Computed density of states near the Fermi level and volume per atom for crystals that contain antimony

The table below lists the density of states near the Fermi level and volume per atom of 9 crystals that contain antimony, which I calculated with PBEsol in VASP. The mean atomic mass in the table is not a result of the calculations but follows directly from the chemical formula.

\begin{tabular}{lrrrr}
\hline
crystal & structure & mean atomic mass (u) & DOS within 0.2 eV of the Fermi level (states/eV per atom) & volume per atom (Å³) \\
\hline
In5Sb4N & R3m & 107.5 & 0.18 & 30.6 \\
B3SbAsN & P3m1 & 40.5 & 0.14 & 12.6 \\
GaIn2SbN4 & P3m1 & 59.6 & 0.23 & 15.1 \\
Al2B3Sb5 & R3m & 69.5 & 0.10 & 22.1 \\
Co3Cu3Sb2 & P4mm & 76.4 & 0.88 & 13.1 \\
LiSb & P4/mmm & 64.4 & 0.29 & 21.1 \\
Ga3Sb2AsN2 & Cm & 69.5 & 0.21 & 18.4 \\
InSb & rock salt & 118.3 & 0.62 & 27.5 \\
In4Sb3N & P-43m & 104.8 & 0.44 & 28.8 \\
\hline
\end{tabular}

Looking at the mean atomic masses and volumes per atom together, a higher mean atomic mass is mostly accompanied by a larger volume per atom. The tendency does not hold for Co3Cu3Sb2 and LiSb. The mean atomic mass of Co3Cu3Sb2 is higher (76.4 u, against 64.4 u for LiSb). Its volume per atom is smaller (13.1 Å³, against 21.1 Å³). In5Sb4N has the largest volume per atom in the table, at 30.6 Å³, while the smallest volume per atom, 12.6 Å³, belongs to B3SbAsN.

Calculations of this kind cannot tell whether every crystal listed here can be synthesised, and some are known only as computed structures.